Defect formation energy and outward shift of the neighbours for a set of point defects in crystals that contain indium

Using the unnamed code with r2SCAN+D4, the defect formation energy and outward shift of the neighbours were calculated for 9 point defects in crystals that contain indium, and the table below gives the values.

| crystal | crystal structure | defect | defect formation energy (eV) | mean outward shift of neighbours (Å) |
|---|---|---|---|---|
| AlGa3In2N6 | P3m1 | Ga vacancy (site 1 of 3), cell of 35 atoms | 7.7 | 0.2 |
| Ca3InO | Pm-3m | O vacancy, cell of 34 atoms | 6.8 | 0.1 |
| In4AsPO10 | P1 | O vacancy (site 6 of 10), cell of 31 atoms | 4.7 | -0.1 |
| Ga5InN6 | P3m1 | N vacancy (site 5 of 6), cell of 47 atoms | 4.0 | 0.0 |
| AgInTe2 | P-4m2 | Te vacancy, cell of 31 atoms | 2.2 | 0.0 |
| GaInP2 | P3m1 | P-on-In antisite, cell of 36 atoms | 2.1 | -0.1 |
| In4Te2SeS | P3m1 | Te vacancy (site 1 of 2), cell of 31 atoms | 2.1 | -0.3 |
| Ga2InAu2 | P6_3/mmc | Au vacancy, cell of 29 atoms | 1.5 | -0.2 |
| Ca2In8Ag | P4/mmm | Ag vacancy, cell of 43 atoms | 0.3 | -0.2 |

The outward shift of the neighbours spans from -0.3 Å for the Te vacancy in In4Te2SeS up to 0.2 Å for the Ga vacancy in AlGa3In2N6. Where the defect formation energy is higher, the outward shift of the neighbours is mostly larger too. For the O vacancy in In4AsPO10 and the Te vacancy in AgInTe2 the tendency does not hold. With 4.7 eV, the defect formation energy of the O vacancy in In4AsPO10 is higher than the 2.2 eV of the Te vacancy in AgInTe2, yet its outward shift of the neighbours, -0.1 Å, is smaller than 0.0 Å. All defects considered here are neutral. Their energies refer to atoms exchanged with the pure elements.